Crystals of four elements, formation energy and elastic constant C12

The table gives formation energy and elastic constant C12 for 12 crystals of four elements, calculated with PET-OMAD-S in UPET.

| crystal | formation energy (eV/atom) | C12 (GPa) |
|---|---|---|
| Zn2AlAg2As (P4mm) | 0.09 | 71 |
| TiTaCuRu (F-43m) | -0.17 | 190 |
| Al3Ga3Sb2As4 (P3m1) | -0.26 | 36 |
| Al2Ga2SbP3 (P3m1) | -0.32 | 53 |
| NaCa6LiN2 (P-6m2) | -0.50 | 14 |
| Mg3Cu2P2S (P4/mmm) | -0.59 | 50 |
| Na2BeSnSe4 (I-42m) | -0.69 | 40 |
| ZrZnCu2S4 (I-42m) | -0.81 | 78 |
| Ba2ZrTiTe6 (P-3m1) | -1.13 | 35 |
| ScAl2InN4 (I-4) | -1.14 | 143 |
| Ba2TiSbS6 (P-3m1) | -1.30 | 27 |
| Y2ScInN4 (R3m) | -1.40 | 106 |

Across these crystals, formation energy and elastic constant C12 appear unrelated. Mean formation energy: -1.01 eV/atom for the 3 crystals that contain nitrogen, -0.58 eV/atom for the others.